Computed values for crystals that contain cadmium: maximum atomic spin moments

The table covers 7 crystals that contain cadmium. Its columns give the maximum atomic spin moments, as calculated with PBE in Quantum ESPRESSO 7.5. The mean atomic mass comes from the formula alone, not from the calculations.

| crystal | mean atomic mass (u) | max. spin moment of an atom (μB) |
|---|---|---|
| Mn5CdSe6 (C2/m) | 72 | 4.2 |
| CdCuSn2O4 (Amm2) | 60 | 0.5 |
| MnCdS2 (P-3m1) | 58 | 4.3 |
| Sr2CdReO6 (Fm-3m) | 57 | 0.4 |
| MnCdO2 (Pmmm) | 50 | 4.2 |
| Cr2CdS4 (spinel) | 49 | 2.7 |
| SrVCdO4 (I4mm) | 45 | 0.6 |

Among these crystals, the maximum atomic spin moment is largest for MnCdS2 and smallest for Sr2CdReO6. The values are 4.3 μB and 0.4 μB. In this table, the maximum atomic spin moment and the mean atomic mass show no clear relation. The table holds 3 crystals that contain manganese. The mean maximum atomic spin moment is 4.2 μB for these and 1.1 μB for the rest.